Listed below are 9 crystals of two elements with their degree of spin polarisation near the Fermi level, mean nearest-neighbour distance, maximum atomic spin moment and density. All values were computed with optB88-vdW using VASP.

| crystal | structure | degree of spin polarisation (%) | mean nearest-neighbour distance (Å) | max. spin moment of an atom (μB) | density (g/cm³) |
|---|---|---|---|---|---|
| MnPt | P4/mmm | 33.73 | 2.713 | 3.8 | 13.8 |
| FePb | P2_13 | 55.86 | 2.764 | 2.4 | 11.4 |
| FeCo3 | Cu3Au type | 60.21 | 2.494 | 2.5 | 8.8 |
| FeCu3 | Cu3Au type | 85.56 | 2.574 | 2.5 | 8.5 |
| FeCo | Amm2 | 63.05 | 2.432 | 2.6 | 8.4 |
| Fe3As | Cu3Au type | 21.69 | 2.606 | 2.5 | 8.0 |
| VFe | CsCl type | 59.80 | 2.482 | 1.0 | 7.5 |
| MnAs | Pnma | 24.96 | 2.359 | 1.9 | 7.5 |
| AlFe | CsCl type | 71.37 | 2.484 | 0.7 | 5.8 |

No crystal in the table exceeds the degree of spin polarisation near the Fermi level of FeCu3, which is 85.56 %. None falls below that of Fe3As, which is 21.69 %. Knowing the mean nearest-neighbour distance of a crystal in this table says little about its degree of spin polarisation near the Fermi level.